The minimum direct gap, effective hole mass and effective electron mass shown for the following 8 crystals that contain zinc were obtained by calculation, with GLLB-SC as the method and GPAW as the code. Before these calculations, all structures were relaxed with PBE. The mean atomic mass is not a result of the calculations. It follows directly from the formula.

```
crystal    structure  mean atomic mass (u)  minimum direct gap (eV)  hole mass (mₑ)  electron mass (mₑ)
Zn5Te3Se2         Cm                 86.76                    1.534            0.22               0.097
Zn2TeSe         P3m1                 84.33                    0.962            0.24               0.107
Zn4TeSe2S        I-4                 72.39                    2.080            0.28               0.126
ZnGeH6          Imma                 18.01                    2.441            0.46               0.344
ZnSnH6          Imma                 23.77                    2.202            0.47               0.286
ZnO         wurtzite                 40.69                    2.242            0.73               0.226
Na2ZnS2       P2_1/c                 35.10                    4.522            0.88               0.332
Y2ZnSe4        I-42m                 79.87                    3.308            0.96               0.856
```

As a rule, the minimum direct gap is larger where the effective hole mass is larger, though the trend is not strict. The trend does not hold for Zn2TeSe and Zn5Te3Se2. Although Zn2TeSe has a larger effective hole mass (0.24 mₑ versus 0.22 mₑ), its minimum direct gap is smaller, at 0.962 eV compared with 1.534 eV.

Among these crystals, Y2ZnSe4 has the largest effective hole mass (0.96 mₑ) and Zn5Te3Se2 the smallest (0.22 mₑ). Of the crystals listed, 3 contain tellurium. Their mean effective hole mass is 0.25 mₑ, compared with 0.70 mₑ for the others.